This memo collects calculated band gap, volume per atom and formation energy for 10 crystals of space group Cm. The calculations were run with WC in SIESTA 5.4.2.

| crystal | band gap (eV) | volume per atom (Å³) | formation energy (eV/atom) |
|---|---|---|---|
| Ga4P3F3 | 1.878 | 17.2 | -1.26 |
| Si3Ge2SnC2 | 0.000 | 16.3 | 0.29 |
| Mg3CdSe2S2 | 2.171 | 25.4 | -1.17 |
| CrW2MoC4 | 0.000 | 9.9 | -0.18 |
| BaSrTi2O6 | 1.970 | 12.2 | -3.48 |
| AlGa7As5N3 | 0.000 | 18.3 | -0.26 |
| Al3Ga2InAs5P | 0.953 | 23.7 | -0.38 |
| Sc2AlGaO6 | 3.792 | 11.0 | -3.09 |
| Mg4In8Sb3As | 0.000 | 25.5 | -0.09 |
| NbVO5 | 1.526 | 13.0 | -2.56 |

Splitting the table by whether the crystals contain oxygen gives 3 crystals with a mean band gap of 2.429 eV, and a mean of 0.715 eV for the rest. In most cases, a larger band gap goes together with a lower formation energy. One exception: Mg3CdSe2S2 has a larger band gap than NbVO5 (2.171 eV against 1.526 eV), while the formation energy of Mg3CdSe2S2 is higher (-1.17 eV/atom against -2.56 eV/atom).

With WC, calculated band gaps tend to come out smaller than the measured values.